Electron affinity, band gap and ionisation energy of films with (010) faces

Here we compare 8 films with (010) faces by their electron affinity, band gap and ionisation energy. Every value comes from a PBE+D3 calculation in VASP 6.6.1. All calculations start from crystal structures that PBEsol has already relaxed.

| crystal | crystal structure | film | electron affinity (eV) | band gap (eV) | ionisation energy (eV) |
|---|---|---|---|---|---|
| Sr3As4(010) | Fdd2 | 13.3 Å | 2.709 | 0.7 | 3.373 |
| MgGeN2(010) | Pna2_1 | 16.6 Å | 3.188 | 2.3 | 5.465 |
| Zn2CdHgS4(010) | Cm | 3.9 Å | 3.695 | 2.4 | 6.124 |
| AlGaBP3(010) | Imm2 | 3.6 Å | 3.923 | 1.3 | 5.181 |
| AlGa2Sb3(010) | Imm2 | 19.5 Å | 4.048 | 0.5 | 4.561 |
| Al2B3P5(010) | Cm | 6.8 Å | 4.721 | 0.7 | 5.462 |
| Si2GeN4(010) | P2_1/m | 7.4 Å | 4.811 | 1.0 | 5.841 |
| Ge2SiN4(010) | P2_1/m | 7.6 Å | 4.920 | 1.0 | 5.893 |

The largest band gap belongs to Zn2CdHgS4(010) (2.4 eV) and the smallest to AlGa2Sb3(010) (0.5 eV). Crystals with a larger band gap mostly have a higher ionisation energy as well. With a band gap of 2.3 eV, MgGeN2(010) outranks Ge2SiN4(010) at 1.0 eV. Its ionisation energy, however, comes out lower: 5.465 eV for MgGeN2(010) against 5.893 eV for Ge2SiN4(010). The 3 crystals that contain aluminium have a mean band gap of 0.8 eV, while the others average 1.5 eV.